**Band gap, ionisation energy and electron affinity, sheets that contain oxygen**

The table below holds band gap, ionisation energy and electron affinity for 6 sheets that contain oxygen. All values were calculated with HSEsol using VASP. Relaxation was done separately, with PBE+D3(BJ).

| crystal | form | band gap (eV) | ionisation energy (eV) | electron affinity (eV) |
|---|---|---|---|---|
| Sb2Te2O | 2 layers | 0.78 | 4.9 | 4.1 |
| V2O5 | 2 layers | 2.79 | 9.9 | 7.1 |
| SnO2 | single layer | 4.18 | 9.7 | 5.5 |
| Bi2S2O | single layer | 1.23 | 5.4 | 4.2 |
| Hg6Si2O7 | 2 layers | 2.63 | 6.5 | 3.9 |
| NiO2 | 2 layers | 2.53 | 9.6 | 7.1 |

Range of ionisation energy: from 4.9 eV for Sb2Te2O to 9.9 eV for V2O5. Crystals with a larger band gap mostly have a higher ionisation energy as well. Counterexample: band gap of SnO2 is larger than that of V2O5 (4.18 eV, 2.79 eV), yet the ionisation energy of SnO2 is lower (9.7 eV, 9.9 eV).